The following values are calculated, not measured: lattice parameter c, density and mean nearest-neighbour distance for 7 crystals of space group R3c, obtained with PBE+D3(BJ) in VASP. Note that the mean atomic mass column comes from the chemical formula, not from the calculations.

| crystal | c (Å) | density (g/cm³) | mean atomic mass (u) | mean nearest-neighbour distance (Å) |
|---|---|---|---|---|
| GaBiO3 | 13.743 | 8.86 | 65.3 | 2.0284 |
| AlBiO3 | 13.274 | 8.51 | 56.8 | 1.9813 |
| AlGaO3 | 13.241 | 5.22 | 28.9 | 1.8884 |
| ZnSnS3 | 17.116 | 4.65 | 56.1 | 2.4437 |
| GaInS3 | 17.039 | 4.65 | 56.1 | 2.4159 |
| ZnGeS3 | 16.551 | 4.30 | 46.8 | 2.3428 |
| AlGaS3 | 16.419 | 3.66 | 38.6 | 2.3708 |

The largest lattice parameter c in the table belongs to ZnSnS3 (17.116 Å), and the smallest to AlGaO3 (13.241 Å). The lattice parameter c and the mean nearest-neighbour distance broadly rise together. Crystals with a larger lattice parameter c mostly also have a larger mean nearest-neighbour distance. One departure from the trend: ZnGeS3 has a larger lattice parameter c than AlGaS3 (16.551 Å versus 16.419 Å), while its mean nearest-neighbour distance is smaller (2.3428 Å versus 2.3708 Å). Averaged over the 4 crystals that contain sulfur, the lattice parameter c is 16.781 Å. For the rest of the table the mean is 13.419 Å.